The following table gives change in volume per atom and maximum gap near the Fermi level for 8 sulfur-doped crystals that contain iodine. These are calculated values, obtained with GPAW at the PBE level.

\begin{tabular}{lrrrr}
\hline
crystal & crystal structure & defect & change in volume (\%) & max. gap near the Fermi level (eV) \\
\hline
Zr2Fe2AsI & R3m & S-doped, cell of 24 atoms & 0.038 & 0.3 \\
SrI2 & Pnma & S-doped, cell of 24 atoms & -1.011 & 3.3 \\
K2IBr & P4/mmm & S-doped, cell of 32 atoms & -0.732 & 2.6 \\
CuI & zinc blende & S-doped, cell of 32 atoms & -2.625 & 1.1 \\
RbI & CsCl type & S-doped, cell of 32 atoms & -1.468 & 2.9 \\
KIO4 & I4\_1/a & S-doped, cell of 24 atoms & -1.994 & 2.6 \\
TlI & rock salt & S-doped, cell of 32 atoms & -3.865 & 1.9 \\
Na3ICl2 & P-3m1 & S-doped, cell of 24 atoms & -3.682 & 2.8 \\
\hline
\end{tabular}

The maximum gap near the Fermi level shows no clear dependence on the change in volume per atom in these results. The largest change in volume per atom belongs to S-doped Zr2Fe2AsI (0.038 %) and the smallest to S-doped TlI (−3.865 %).